Surface energy and mean nearest-neighbour distance of films that contain aluminium

What follows are calculated surface energy and mean nearest-neighbour distance for 7 films that contain aluminium. I did the calculations in UPET 0.3.1 at the PET-OMat-S level.

<table>
<tr><th>crystal</th><th>crystal structure</th><th>film</th><th>surface energy (J/m²)</th><th>mean nearest-neighbour distance (Å)</th></tr>
<tr><td>Al5InN6(010)</td><td>C2/m</td><td>4.4 Å</td><td>3.30</td><td>2.0233</td></tr>
<tr><td>Sc2AlIn2N5(100)</td><td>C2/m</td><td>9.1 Å</td><td>2.21</td><td>2.1345</td></tr>
<tr><td>Al2CoNi(100)</td><td>P2_1</td><td>9.1 Å</td><td>1.82</td><td>2.3936</td></tr>
<tr><td>TaAl2Ni(100)</td><td>I-4m2</td><td>7.5 Å</td><td>1.75</td><td>2.5204</td></tr>
<tr><td>Al3Ni2Au3(110)</td><td>P4mm</td><td>6.9 Å</td><td>0.80</td><td>2.5609</td></tr>
<tr><td>Al3GaSb3As(11-20)</td><td>R3m</td><td>6.5 Å</td><td>0.54</td><td>2.6026</td></tr>
<tr><td>AlAg3(100)</td><td>Pmmn</td><td>9.2 Å</td><td>0.81</td><td>2.8416</td></tr>
</table>

As far as I can see, surface energy tends to drop as mean nearest-neighbour distance rises in this set. I'd point out AlAg3(100) and Al3Ni2Au3(110) as a counterexample. AlAg3(100) has a mean nearest-neighbour distance of 2.8416 Å and Al3Ni2Au3(110) one of 2.5609 Å, while their surface energies are 0.81 J/m² and 0.80 J/m², so the surface energy of AlAg3(100) is higher. The spread in mean nearest-neighbour distance is set by AlAg3(100), at 2.8416 Å, and Al5InN6(010), at 2.0233 Å.